Crystals of space group P-31m, calculated formation energy and volume per atom

The table lists 8 crystals of space group P-31m with their formation energy and volume per atom, calculated with LDA in CP2K.

```
crystal      formation energy (eV/atom)  volume per atom (Å³)
GaGeTe3                           -0.10                 28.51
InGeTe3                           -0.18                 30.37
Zr10AlGaSn6                       -0.71                 20.34
Zr10SiSb6As                       -0.93                 20.09
NiSb2O6                           -1.19                 11.05
NiAs2O6                           -1.25                  9.40
PbAs2O6                           -1.44                 12.34
NiP2O6                            -1.99                  8.16
```

Of all entries, the volume per atom is largest for InGeTe3, at 30.37 Å³, and smallest for NiP2O6, at 8.16 Å³. A higher formation energy tends to go with a larger volume per atom, though not in every case. An exception is GaGeTe3: its formation energy is higher than that of InGeTe3 (-0.10 eV/atom against -0.18 eV/atom), yet its volume per atom is smaller (28.51 Å³ against 30.37 Å³). Mean volume per atom: 10.24 Å³ for the 4 crystals that contain oxygen, 24.83 Å³ for all others. In the series NiP2O6 8.16 Å³, NiAs2O6 9.40 Å³, NiSb2O6 11.05 Å³, one element is replaced by the next one down its group, and the volume per atom rises at each step.